**Volumes per atom of crystals that contain lead**

Calculated values of volumes per atom for 10 crystals that contain lead follow. Method: PET-OMAD-S, program: UPET. Mean atomic mass needs no calculation. The formula fixes it.

```
crystal,mean atomic mass (u),volume per atom (Å³)
GePb4C (P3m1),152,26.59
SnPb3Te3Se (P4/mmm),150,31.66
GaPb (I-4m2),138,25.03
La2Cu2SnPb (P-6m2),122,24.10
Ge2SnPb (P-4m2),118,30.10
Zn3PbTeSe2S (Pm),90,26.11
La2PbS4 (I-42d),88,23.57
ZrSnPb2O6 (Pmm2),72,14.06
SrTi2PbO6 (Fm-3m),49,11.91
K4PbO4 (P-1),48,20.71
```

A higher mean atomic mass tends to go with a larger volume per atom in this set. The trend breaks for GaPb and Ge2SnPb. Although the mean atomic mass of GaPb is higher, at 138 u against 118 u, its volume per atom of 25.03 Å³ is smaller than the 30.10 Å³ of Ge2SnPb. For the remaining entries the mean volume per atom is 26.74 Å³, against 15.56 Å³ for the 3 that contain oxygen.